### Shear modulus and longitudinal speed of sound of crystals that contain sulfur

For 19 crystals that contain sulfur, the table gives the shear modulus and longitudinal speed of sound that PET-OMat-S calculations in UPET yield.

```
crystal       structure  shear modulus (GPa)  longitudinal speed of sound (km/s)
ScMnS2           P4/mmm                   43                               6.094
Mn4GeS8           F-43m                   37                               6.049
MgZn2Se2S         P-3m1                   34                               4.667
GaCuSeS              Cc                   31                               4.708
MgSnPbS3           P3m1                   29                               4.250
NaFeS2O8           C2/m                   27                               5.075
TiNbS4             Cmmm                   27                               5.755
Mg2Zn5CdS8          R3m                   26                               5.194
Zn6Te3Se2S           Pm                   25                               3.984
Ba5SeS4            C2/m                   23                               4.059
In2Cu2Se3S           C2                   22                               3.988
Sn5Te4S          I4/mmm                   21                               3.286
Mg3Zn3Se5S           Cm                   21                               4.480
MgMnS2            P-4m2                   19                               5.592
Ag2HgSnSe2S2         Cm                   15                               3.350
Cd5Te2S3            R3m                   15                               3.533
LaNi2PbS6         Fm-3m                   12                               4.207
BaCu2S3            Cmcm                   11                               3.491
ScAgTeS              P1                    8                               3.330
```

In most cases, a crystal with a higher shear modulus also shows a higher longitudinal speed of sound. Compare MgSnPbS3 with MgMnS2: the shear modulus is 29 GPa for MgSnPbS3 and 19 GPa for MgMnS2, while the longitudinal speed of sound is 4.250 km/s and 5.592 km/s. So the crystal with the higher shear modulus here has the lower longitudinal speed of sound. The shear modulus ranges from 8 GPa for ScAgTeS to 43 GPa for ScMnS2.